**Status of the band gap, mean nearest-neighbour distance and maximum atomic spin moment calculations for films with (110) faces that contain oxygen**

So far I have finished 9 films with (110) faces that contain oxygen. The table shows their band gap, mean nearest-neighbour distance and maximum atomic spin moment, all calculated with PBE in VASP 6.6.1.

```json
[
  {"crystal": "Ti3SO5(110)", "crystal structure": "–", "film": "10 Å, S at the surface", "band gap (eV)": 0.000, "mean nearest-neighbour distance (Å)": 1.9829, "max. spin moment of an atom (μB)": 0.26},
  {"crystal": "MoSO(110)", "crystal structure": "half-Heusler", "film": "9.8 Å", "band gap (eV)": 0.000, "mean nearest-neighbour distance (Å)": 2.1582, "max. spin moment of an atom (μB)": 1.34},
  {"crystal": "LiCoO2(110)", "crystal structure": "P4/mmm", "film": "4.2 Å", "band gap (eV)": 0.000, "mean nearest-neighbour distance (Å)": 1.8994, "max. spin moment of an atom (μB)": 2.23},
  {"crystal": "VCrO4(110)", "crystal structure": "I4_1md", "film": "6.8 Å", "band gap (eV)": 0.256, "mean nearest-neighbour distance (Å)": 1.8107, "max. spin moment of an atom (μB)": 2.58},
  {"crystal": "FeSbO4(110)", "crystal structure": "I4_1md", "film": "9.4 Å", "band gap (eV)": 0.158, "mean nearest-neighbour distance (Å)": 1.9169, "max. spin moment of an atom (μB)": 2.68},
  {"crystal": "NbCrO4(110)", "crystal structure": "I4_1md", "film": "4.7 Å", "band gap (eV)": 0.823, "mean nearest-neighbour distance (Å)": 1.8677, "max. spin moment of an atom (μB)": 2.74},
  {"crystal": "Fe2NiNO(110)", "crystal structure": "I4mm", "film": "5.9 Å", "band gap (eV)": 0.000, "mean nearest-neighbour distance (Å)": 1.8986, "max. spin moment of an atom (μB)": 3.37},
  {"crystal": "MnNiO2(110)", "crystal structure": "P4/mmm", "film": "8.7 Å", "band gap (eV)": 0.000, "mean nearest-neighbour distance (Å)": 2.0955, "max. spin moment of an atom (μB)": 4.26},
  {"crystal": "MnO(110)", "crystal structure": "rock salt", "film": "7.9 Å", "band gap (eV)": 0.000, "mean nearest-neighbour distance (Å)": 2.1253, "max. spin moment of an atom (μB)": 4.36}
]
```

I see a general tendency for a larger band gap to go with a smaller mean nearest-neighbour distance. The trend does not hold for FeSbO4(110) and Fe2NiNO(110). Although the band gap of FeSbO4(110) is larger (0.158 eV compared with 0.000 eV), its mean nearest-neighbour distance of 1.9169 Å is larger than the 1.8986 Å of Fe2NiNO(110). Among these results, VCrO4(110) has the smallest mean nearest-neighbour distance (1.8107 Å) and MoSO(110) the largest mean nearest-neighbour distance (2.1582 Å).